## Computed volume per atom and density of states near the Fermi level for crystals of space group Pm

The volume per atom and density of states near the Fermi level reported here for 10 crystals of space group Pm are calculated values. I obtained them with PBE, as implemented in CP2K 2026.2, and list them in the table.

```
crystal,volume per atom (Å³),DOS within 0.2 eV of the Fermi level (states/eV per atom)
TaNbTe5,36.5,0.76
Zr3HfSi4,17.6,0.25
PtIr3Ge4,16.3,0.37
Zr2TiWSi4,16.1,0.57
NbMo3Si3Ge,15.7,0.51
Hf2TiNiSi4,15.4,0.53
Ti3WSi4,14.7,0.57
Ti3IrSi4,14.5,0.57
CoPdPt2Si4,14.4,0.30
Co3PdSi2Ge2,13.4,0.43
```

In this set, the density of states near the Fermi level is highest for TaNbTe5 and lowest for Zr3HfSi4, at 0.76 states/eV per atom and 0.25 states/eV per atom respectively. Knowing the volume per atom of a crystal here gives no clear indication of its density of states near the Fermi level. I find a clear difference in density of states near the Fermi level between Ti3IrSi4 and CoPdPt2Si4, 0.57 states/eV per atom against 0.30 states/eV per atom, even though their volumes per atom are close at 14.5 Å³ and 14.4 Å³.